Point defects in crystals that contain oxygen: gap between filled and empty levels and maximum atomic spin moment

The following values of gap between filled and empty levels and maximum atomic spin moment were obtained by calculation for 8 point defects in crystals that contain oxygen. All calculations used r2SCAN0 as implemented in VASP. The crystal structures had been relaxed beforehand with a different method, r2SCAN.

| crystal | crystal structure | defect | gap between filled and empty levels (eV) | max. spin moment of an atom (μB) |
|---|---|---|---|---|
| GeO2 | rutile | 6.25% P | 2.92 | 0.45 |
| Cr2CoO4 | spinel | Co vacancy, cell of 27 atoms | 0.00 | 2.85 |
| ScAlO3 | R3c | Sn-doped, cell of 40 atoms | 2.38 | 0.31 |
| Ba3Ti2O7 | Fmm2 | N-doped, cell of 24 atoms | 0.00 | 0.72 |
| Li14P2N6O3 | P-3 | N vacancy, cell of 24 atoms | 1.83 | 0.07 |
| Li2TaSbO6 | R3 | Mo-doped, cell of 40 atoms | 0.00 | 0.87 |
| MgGeO3 | R-3 | Mn-doped, cell of 40 atoms | 5.19 | 4.59 |
| BeO | wurtzite | 2.78% P | 0.00 | 0.36 |

A plot of the gap between filled and empty levels against the maximum atomic spin moment for these crystals would show no clear trend.